The table lists the distance to the site's neighbours and density of states near the Fermi level of 14 point defects in crystals that contain vanadium, calculated with PBEsol in the unnamed code.

```
crystal	crystal structure	defect	mean distance to neighbours (Å)	DOS within 0.4 eV of the Fermi level (states/eV per atom)
ZrV2	I4_1/amd	25% Ta, +2.4% biaxial strain in the (001) plane	3.015	1.635
TaV2	cubic Laves	12.5% Sc	2.998	1.438
V3Ni	Pm-3n	Nb-doped, cell of 32 atoms	2.729	1.320
V3Ge	Pm-3n	W-doped, cell of 32 atoms	2.751	1.224
V3Co	Pm-3n	Mn-doped, cell of 32 atoms	2.645	1.099
VPt3	I4/mmm	Pd-doped, cell of 32 atoms	2.728	0.929
V2SbTeS	P2_1/m	25% Fe	2.513	0.676
TiVTe4	–	Sb-doped, sheet, cell of 36 atoms	2.770	0.665
Ti3VSi4	Pmmm	Zr-doped, cell of 32 atoms	2.802	0.643
VIr3	Cu3Au type	Ta-doped, cell of 32 atoms	2.723	0.615
V2O3	R-3c	Ti-doped, cell of 40 atoms	1.995	0.517
Hf2V2SiGe	P4mm	Mo-doped, cell of 24 atoms	2.592	0.440
NbVO4	I4_1md	16.7% W	1.948	0.427
VGaC2	P3m1	Hg-doped, cell of 32 atoms	2.571	0.389
```

Of all entries, the distance to the site's neighbours is largest for ZrV2 with 25% Ta, at 3.015 Å, and smallest for NbVO4 with 16.7% W, at 1.948 Å. Distance to the site's neighbours and density of states near the Fermi level broadly go together in this set, with a larger distance to the site's neighbours usually matched by a higher density of states near the Fermi level. The tendency does not hold for Zr-doped Ti3VSi4 and Mn-doped V3Co. Although Zr-doped Ti3VSi4 has a larger distance to the site's neighbours (2.802 Å, against 2.645 Å for Mn-doped V3Co), its density of states near the Fermi level of 0.643 states/eV per atom is lower than the 1.099 states/eV per atom of Mn-doped V3Co. Ta-doped VIr3 and V2SbTeS with 25% Fe also do not follow the trend. The distance to the site's neighbours is larger for Ta-doped VIr3 (2.723 Å) than for V2SbTeS with 25% Fe (2.513 Å), while the density of states near the Fermi level of Ta-doped VIr3 (0.615 states/eV per atom) is lower than that of V2SbTeS with 25% Fe (0.676 states/eV per atom). With distance to the site's neighbours values of 2.751 Å and 2.770 Å, W-doped V3Ge and Sb-doped TiVTe4 are close in this respect. Their density of states near the Fermi level, however, is 1.224 states/eV per atom and 0.665 states/eV per atom respectively.